Defect formation energy and maximum shift of a host atom for a set of point defects in crystals that contain niobium

This table lists the defect formation energy and maximum shift of a host atom of 17 point defects in crystals that contain niobium. All values were calculated with SevenNet-0 in SevenNet.

| crystal | crystal structure | defect | defect formation energy (eV) | max. shift of a host atom (Å) |
|---|---|---|---|---|
| Lu2TaNbSi4O16 | P-4m2 | O vacancy (site 2 of 4), cell of 23 atoms | 5.32 | 0.3 |
| Zr2Nb3CN4 | Cm | N vacancy (site 3 of 4), cell of 29 atoms | 2.36 | 0.1 |
| Nb2CS | P6_3/mmc | C vacancy, cell of 31 atoms | 1.04 | 0.1 |
| CaZrNb2O8 | C2 | O vacancy (site 1 of 4), cell of 23 atoms | 5.41 | 0.4 |
| Ti4Nb3Al9 | P4/mmm | Al vacancy (next to 8 Al and 4 Ti), cell of 31 atoms | 1.57 | 0.1 |
| NbC | NiAs type | O interstitial, cell of 37 atoms | 0.22 | 0.4 |
| K3Ta2NbO9 | P4/mmm | O vacancy (site 1 of 4), cell of 29 atoms | 5.51 | 0.1 |
| NbH2 | fluorite | H vacancy, cell of 23 atoms | -0.18 | 0.1 |
| TaNb2Al9 | Immm | Al vacancy (site 4 of 4), cell of 35 atoms | 1.66 | 0.1 |
| Ta2NbC3 | P-3m1 | Nb vacancy, cell of 23 atoms | 3.20 | 0.1 |
| NbP | I4_1md | P vacancy, cell of 35 atoms | 0.97 | 0.1 |
| TiNbAlC | P-3m1 | C-on-Al antisite, cell of 32 atoms | 2.80 | 0.1 |
| TaNbAsP | Imm2 | P vacancy, cell of 35 atoms | 3.08 | 0.1 |
| TaNbVN3 | P-6 | Nb vacancy, cell of 35 atoms | 1.72 | 0.2 |
| Ta2Nb4AsP5 | Cm | Nb vacancy (site 4 of 4), cell of 35 atoms | 1.90 | 0.1 |
| NbAl6W | P4/mmm | Nb vacancy, cell of 31 atoms | 1.81 | 0.2 |
| Nb2AsP | Cm | P vacancy (site 2 of 2), cell of 23 atoms | 3.09 | 0.0 |

The O vacancy in K3Ta2NbO9 has the highest defect formation energy in the table, at 5.51 eV. The lowest defect formation energy belongs to the H vacancy in NbH2, at -0.18 eV. In this table the defect formation energy and the maximum shift of a host atom show no clear relation. A nearly equal defect formation energy does not mean a similar maximum shift of a host atom. The O vacancy in CaZrNb2O8 has 5.41 eV and 0.4 Å, the O vacancy in K3Ta2NbO9 has 5.51 eV and 0.1 Å.

Each defect is neutral. Its energy is for atoms taken from or returned to the pure elements.